For this report, 8 crystals that contain tin were studied. Their band gaps, as calculated with PBE in GPAW, are shown in the table. A separate method, PBEsol, was used to relax the crystal structures before these calculations were made. It should be said that the mean atomic mass is taken from the formula and not from the calculations.

```
crystal      structure  band gap (eV)  mean atomic mass (u)
Si3SnO8            P-4          3.935                    28
Mg2Ge3Sn3O8         Pm          0.861                    47
GeSnF4          C222_1          3.522                    45
Ru2SiSn          P-6m2          0.000                    87
HfSnO4          P4/mmm          0.932                    60
Cu5AuSn2          Amm2          0.000                    94
Cs2SnPbI6       P4/mmm          0.640                   135
Ba2HfSnSe6       P-3m1          0.000                   105
```

When the crystals are compared, those with a higher mean atomic mass usually show a smaller band gap, though there may be exceptions. Cs2SnPbI6 and Ru2SiSn go against this tendency. Cs2SnPbI6 has the higher mean atomic mass of the two (135 u against 87 u), but its band gap (0.640 eV) is larger than that of Ru2SiSn (0.000 eV).

Calculations like these do not show whether all of these crystals can actually be made, and some of them exist only on paper.